## Computed densities of states near the Fermi level for crystals of three elements

The densities of states near the Fermi level reported here for 11 crystals of three elements are calculated values. They were obtained with GPAW, using r2SCAN. Structural relaxation was carried out with PBE before the calculations reported here. Mean atomic masses were obtained from the chemical formulas rather than from the calculations.

| crystal | DOS within 0.2 eV of the Fermi level (states/eV per atom) | mean atomic mass (u) |
|---|---|---|
| Co2MoB4 (Immm) | 0.263 | 36.7 |
| Al2NiCu (P4mm) | 0.303 | 44.1 |
| MnCo2Si (Heusler) | 0.287 | 50.2 |
| Al5Cu4Au (C2/m) | 0.202 | 58.6 |
| Zr2NiP (P2_1/m) | 0.640 | 68.0 |
| TiTaSi2 (Immm) | 0.432 | 71.2 |
| Ni2AgSn (Heusler) | 0.551 | 86.0 |
| MgZnTe2 (R-3m) | 0.165 | 86.2 |
| Al3GaAu2 (Pmmm) | 0.363 | 90.8 |
| CuRh2Sn (Heusler) | 0.384 | 97.0 |
| NiIrGe2 (Pmn2_1) | 0.172 | 99.0 |

When the crystals are compared by density of states near the Fermi level, no consistent trend in the mean atomic mass is observed.